The table lists the densities of states near the Fermi level of 7 crystals of space group Amm2 that contain carbon, calculated with SCAN in VASP. Unlike the other columns, the mean atomic mass comes from the formula alone and was not calculated.

```
crystal,mean atomic mass (u),DOS within 0.2 eV of the Fermi level (states/eV per atom)
GeSn4C3,72.94,0.079
Ti3VCN3,31.07,0.411
Si3Ge2SnC2,46.53,0.205
GePb4C3,117.18,0.183
Si4GeC3,27.63,0.093
Hf3VCN3,80.06,0.244
Zr3VCN3,47.33,0.269
```

No clear connection between the density of states near the Fermi level and the mean atomic mass can be read from this table. Averaged over the 3 crystals that contain vanadium, the density of states near the Fermi level comes to 0.308 states/eV per atom, compared with 0.140 states/eV per atom for the rest.